## C-axis Drude plasma energy and mean nearest-neighbour distance computed for a set of crystals that contain calcium

This table holds the c-axis Drude plasma energy and mean nearest-neighbour distance for 8 crystals that contain calcium. None of it is measured: the numbers were computed with PBEsol, using Quantum ESPRESSO 7.5.

| crystal | c-axis Drude plasma energy (eV) | mean nearest-neighbour distance (Å) |
|---|---|---|
| CaLi (CsCl type) | 5.4 | 3.41 |
| CaNi2P2 (I4/mmm) | 5.4 | 2.40 |
| CaIrSi3 (I4mm) | 4.8 | 2.49 |
| CaRh2P2 (I4/mmm) | 3.9 | 2.45 |
| CaPb (P4/mmm) | 3.5 | 3.38 |
| CaSi2 (R-3m) | 2.9 | 2.62 |
| CaAl2Si2 (P-3m1) | 1.9 | 2.60 |
| Ca2N (R-3m) | 1.0 | 2.40 |

In this table, the mean nearest-neighbour distance and the c-axis Drude plasma energy show no clear relation to each other. For CaLi the mean nearest-neighbour distance is 3.41 Å and the c-axis Drude plasma energy is 5.4 eV. For CaPb the mean nearest-neighbour distance is almost the same, 3.38 Å, but the c-axis Drude plasma energy is 3.5 eV.